We calculated the maximum zone-centre phonon frequency without LO shift, Young's modulus and bulk modulus of 8 crystals of space group Cmmm with LDA in the unnamed code. The table gives the values.

```
crystal  max. phonon at Γ, no LO shift (cm⁻¹)  Young's modulus (GPa)  bulk modulus (GPa)
Al2CoCu                                   425                  197.9              145.15
TiTaSi2                                   385                  197.9              170.12
Al3Fe5                                    429                  332.1              227.47
WMoSi4                                    448                  466.4              232.83
ZrNb3O8                                   649                  202.7              253.91
TiWO4                                     712                  302.4              275.46
TiIrO4                                    792                  270.4              281.23
WMoO4                                     759                  399.4              318.36
```

On the whole, the bulk modulus was higher where the maximum zone-centre phonon frequency without LO shift was higher, although the tendency was not strict. Al2CoCu did not follow this tendency. Its maximum zone-centre phonon frequency without LO shift was higher than that of TiTaSi2 (425 cm⁻¹ against 385 cm⁻¹), yet its bulk modulus was lower, at 145.15 GPa against 170.12 GPa.